Calculations with PBEsol in the unnamed plane-wave code were carried out for 12 films that contain hafnium, and the resulting ionisation energy, mean nearest-neighbour distance and minimum direct gap are collected in the table.

```
crystal           crystal structure                    film  ionisation energy (eV)  mean nearest-neighbour distance (Å)  minimum direct gap (eV)
BaHfAs2(11-20)                 R-3m                   8.0 Å                   3.427                                2.748                    0.163
HfSiC2(11-20)                   R3m                   8.2 Å                   3.844                                1.928                    0.837
Hf2SO3(110)                       –  11 Å, S at the surface                   4.146                                2.118                    0.319
Ba2HfSe4(100)                I4/mmm                   5.1 Å                   4.769                                2.734                    1.653
K4HfCS6(010)                   Imm2                  11.3 Å                   4.911                                2.367                    1.793
HfNF(110)              half-Heusler                  12.7 Å                   5.017                                2.152                    3.454
Y2Hf2O7(010)                   C2/m                   4.7 Å                   5.091                                1.995                    3.241
HfCdO3(11-20)                   R3c                   5.5 Å                   6.005                                2.022                    2.078
HfTiO4(001)                    P2/c                   7.6 Å                   6.105                                1.933                    2.381
MgHfIn2O6(11-20)              P-3m1                   3.5 Å                   6.234                                2.026                    2.120
HfSiO4(100)                  Pmn2_1                   6.0 Å                   7.151                                1.745                    3.957
ZrHf3O8(100)                   Cmmm                   6.8 Å                   7.468                                1.985                    3.959
```

Of all entries, ZrHf3O8(100) has the highest ionisation energy, at 7.468 eV, while BaHfAs2(11-20) has the lowest ionisation energy, at 3.427 eV. Ionisation energy and minimum direct gap follow each other loosely: the crystals with a higher ionisation energy are mostly those with a larger minimum direct gap. A counterexample is given by MgHfIn2O6(11-20) and HfNF(110). Although MgHfIn2O6(11-20) has the higher ionisation energy (6.234 eV against 5.017 eV), a smaller minimum direct gap is obtained for it (2.120 eV against 3.454 eV). The mean ionisation energy is 6.029 eV for the 7 crystals that contain oxygen and 4.394 eV for all others in the table.